**Table of band gaps for crystals that contain gallium**

For 12 crystals that contain gallium, the band gaps were calculated with PW91 using GPAW, and the results are collected below. The structures used here come from an earlier relaxation with PBE. Keep in mind that the mean atomic mass comes straight from the formula, not from the calculations.

```
crystal            band gap (eV)  mean atomic mass (u)
ScGa3O6 (R3)                 3.1                  35.0
GaIn2Te3 (Immm)              0.0                 113.7
GaIn2SbP2 (I4mm)             0.0                  80.5
GaCuO2 (P6_3/mmc)            0.8                  41.3
Ga3In3SbAs5 (Pm)             0.0                  87.5
VGaSb4O10 (Cm)               2.1                  48.0
Ga2O3 (C2/m)                 1.9                  37.5
Ga2PN (P3m1)                 0.0                  46.1
GaAlN2 (Pca2_1)              2.9                  31.2
AlGaO3 (Cm)                  3.0                  28.9
Lu2ScGa9 (P-3m1)             0.0                  85.2
Al3GaO6 (R3)                 4.6                  24.7
```

- The mean atomic mass mostly falls as the band gap rises.
- It does not hold for VGaSb4O10 and GaCuO2. Here the crystal with the larger band gap, VGaSb4O10 (2.1 eV against 0.8 eV), is also the one whose mean atomic mass is higher (48.0 u against 41.3 u).
- On average, the band gap comes to 3.5 eV for the 3 crystals that contain aluminium and to 0.9 eV for the remaining ones.